**Copper interstitials in crystals that contain carbon: maximum shift of a host atom and defect formation energy**

Below are calculated maximum shift of a host atom and defect formation energy for 11 copper interstitials in crystals that contain carbon. Method: PET-OMat-S, program: UPET.

| crystal | crystal structure | defect | max. shift of a host atom (Å) | defect formation energy (eV) |
|---|---|---|---|---|
| GeSiC2 | R3m | Cu interstitial, cell of 29 atoms | 0.116 | 3.97 |
| SnC | R3m | Cu interstitial, cell of 33 atoms | 0.117 | 2.27 |
| Si4SnC5 | P3m1 | Cu interstitial, cell of 31 atoms | 0.135 | 4.08 |
| CaCN2 | R-3m | Cu interstitial, cell of 33 atoms | 0.166 | 2.91 |
| Y2CS | R-3m | Cu interstitial, cell of 29 atoms | 0.239 | 2.12 |
| Ge2PbC3 | P3m1 | Cu interstitial, cell of 25 atoms | 0.286 | 2.96 |
| Si13C3 | Pm | Cu interstitial, cell of 33 atoms | 0.545 | 0.87 |
| SiC | Imm2 | Cu interstitial, cell of 31 atoms | 1.157 | 2.48 |
| Si5Ge5SnC | Pm | Cu interstitial, cell of 25 atoms | 1.280 | 0.29 |
| Si4Ge3C | Cm | Cu interstitial, cell of 33 atoms | 1.303 | 0.40 |
| Si6SnC | P-42m | Cu interstitial, cell of 33 atoms | 2.073 | 0.52 |

The Cu interstitial in Si6SnC has the largest maximum shift of a host atom in the table at 2.073 Å, and the Cu interstitial in GeSiC2 the smallest at 0.116 Å. Maximum shift of a host atom and defect formation energy tend to move in opposite directions here. The crystals with a larger maximum shift of a host atom mostly show a lower defect formation energy. Compare the Cu interstitial in Ge2PbC3 and the Cu interstitial in SnC: the Cu interstitial in Ge2PbC3 has a maximum shift of a host atom of 0.286 Å and the Cu interstitial in SnC one of 0.117 Å, so the Cu interstitial in Ge2PbC3 has the larger maximum shift of a host atom. Its defect formation energy is higher, though: 2.96 eV for the Cu interstitial in Ge2PbC3, 2.27 eV for the Cu interstitial in SnC. The Cu interstitial in SiC and the Cu interstitial in Y2CS are another exception: the Cu interstitial in SiC has the larger maximum shift of a host atom (1.157 Å against 0.239 Å), yet its defect formation energy is higher (2.48 eV against 2.12 eV). The Cu interstitial in GeSiC2 and the Cu interstitial in SnC are close in maximum shift of a host atom, 0.116 Å against 0.117 Å. In defect formation energy they sit well apart, 3.97 eV against 2.27 eV. Mean maximum shift of a host atom: 0.944 Å for the 7 crystals that contain silicon, 0.202 Å for all others.